## Table of substitution energy and density of states near the Fermi level, tungsten-doped crystals

Listed: substitution energy and density of states near the Fermi level of 8 tungsten-doped crystals. All values were calculated with PBEsol in the unnamed plane-wave code.

| crystal | crystal structure | defect | substitution energy (eV) | DOS within 0.4 eV of the Fermi level (states/eV per atom) |
|---|---|---|---|---|
| Zr2Ta5C7 | C2/m | W-doped, cell of 28 atoms | 1.7 | 0.30 |
| ZrNb3C4 | R-3m | W-doped, cell of 32 atoms | 2.1 | 0.35 |
| Nb4N3 | I4/mmm | W-doped, cell of 35 atoms | 1.8 | 0.39 |
| NbMoN2 | P-6m2 | W-doped, cell of 32 atoms | 1.7 | 0.42 |
| Hf8CN4 | R-3m | W-doped, cell of 52 atoms | 2.0 | 0.43 |
| AgMo | P2_1/m | W-doped, cell of 32 atoms | 0.2 | 0.56 |
| CrB | Cmcm | W-doped, cell of 24 atoms | 0.5 | 0.67 |
| Pd | fcc | W-doped, cell of 27 atoms | -1.5 | 1.38 |

The substitution energy and the density of states near the Fermi level tend to move in opposite directions. Against the tendency, the density of states near the Fermi level of W-doped Hf8CN4 is higher than that of W-doped Zr2Ta5C7 (0.43 states/eV per atom against 0.30 states/eV per atom), although W-doped Hf8CN4 has the higher substitution energy (2.0 eV against 1.7 eV). All defects were taken as neutral. Their energies refer to atoms exchanged with the pure elements.